Calculated ionisation energy and minimum direct gap of films with (001) faces

The table below lists the calculated ionisation energy and minimum direct gap of 6 films with (001) faces. All values were obtained with PBE in Quantum ESPRESSO.

| crystal | crystal structure | film | ionisation energy (eV) | minimum direct gap (eV) |
|---|---|---|---|---|
| CdAs(001) | Pbca | 8.2 Å | 4.53 | 0.7 |
| Ge(001) | diamond | 5.8 Å, H-capped | 5.14 | 1.7 |
| Si(001) | diamond | 6.8 Å, H-capped | 5.31 | 1.7 |
| ZrO2(001) | – | 14 Å, O at the surface | 5.92 | 3.2 |
| TiO2(001) | Pnma | 13.6 Å | 6.58 | 2.6 |
| NbInO4(001) | P2/c | 10.4 Å | 6.74 | 2.6 |

The minimum direct gap and the ionisation energy largely move together, so a larger minimum direct gap mostly comes with a higher ionisation energy. Compare ZrO2(001) with NbInO4(001). The minimum direct gap is larger for ZrO2(001) (3.2 eV against 2.6 eV), but the ionisation energy of ZrO2(001) is lower (5.92 eV against 6.74 eV). Averaged over the 3 crystals that contain oxygen, the minimum direct gap is 2.8 eV, compared with 1.4 eV for the remaining ones. The minimum direct gap ranges from 0.7 eV for CdAs(001) up to 3.2 eV for ZrO2(001).